**Table of density and volume per atom for crystals of space group Pm**

The table below lists the density and volume per atom of 7 crystals of space group Pm, all calculated with r2SCAN in VASP.

| crystal | density (g/cm³) | volume per atom (Å³) |
|---|---|---|
| AlIn2Sb3 | 5.2 | 33.2 |
| AlNiCu2Ag | 8.1 | 13.2 |
| Nb3WC2N2 | 9.8 | 10.9 |
| In4TeS3 | 5.2 | 27.3 |
| Ge11Sn5 | 5.4 | 26.6 |
| TaW5N6 | 15.8 | 10.3 |
| Si3Ge5 | 4.3 | 21.7 |

A larger volume per atom usually goes together with a lower density in this table. Not every pair follows this rule. With 33.2 Å³ against 21.7 Å³, AlIn2Sb3 has a larger volume per atom than Si3Ge5, but its density is higher: 5.2 g/cm³ compared with 4.3 g/cm³. Although AlIn2Sb3 has the larger volume per atom, it is the denser of the two because its atoms are heavier on average, with a mean atomic mass of 103.7 u compared with 55.9 u for Si3Ge5. The values of volume per atom span the interval between TaW5N6, at 10.3 Å³, and AlIn2Sb3, at 33.2 Å³.